## Band gap, volume per atom and maximum zone-centre phonon frequency without LO shift for a set of crystals of space group Pm

Listed below are the band gap, volume per atom and maximum zone-centre phonon frequency without LO shift of 12 crystals of space group Pm, as calculated with rVV10 in the unnamed code.

| crystal | band gap (eV) | volume per atom (Å³) | max. phonon at Γ, no LO shift (cm⁻¹) |
|---|---|---|---|
| Sn4TeSeS2 | 0.521 | 29.092 | 243 |
| CdHg3O4 | 0.452 | 16.200 | 526 |
| WMoO6 | 1.465 | 12.865 | 1001 |
| HgSnS2 | 0.000 | 23.618 | 190 |
| HfTiS6 | 0.639 | 20.103 | 534 |
| ReMoSeS3 | 0.000 | 18.980 | 378 |
| HfTiTe6 | 0.000 | 29.382 | 236 |
| ZrTiS6 | 0.653 | 20.303 | 534 |
| HfTiSe6 | 0.000 | 23.115 | 297 |
| SnPb3Te2Se2 | 0.317 | 33.214 | 125 |
| HfTiO6 | 2.047 | 11.104 | 918 |
| ZnSnS2 | 0.000 | 25.959 | 298 |

The 3 crystals that contain oxygen have a mean band gap of 1.321 eV. For the others, the mean is 0.237 eV. On the whole, maximum zone-centre phonon frequency without LO shift follows band gap: where the band gap is larger, the maximum zone-centre phonon frequency without LO shift tends to be higher.

For Sn4TeSeS2 and ReMoSeS3 the tendency is reversed: band gap 0.521 eV against 0.000 eV, maximum zone-centre phonon frequency without LO shift 243 cm⁻¹ against 378 cm⁻¹, so Sn4TeSeS2 has the larger band gap but the lower maximum zone-centre phonon frequency without LO shift. With a band gap of 0.317 eV against 0.000 eV for HfTiSe6, SnPb3Te2Se2 has the larger band gap of the two. Here too the tendency fails, since the maximum zone-centre phonon frequency without LO shift of SnPb3Te2Se2 (125 cm⁻¹) is lower than that of HfTiSe6 (297 cm⁻¹).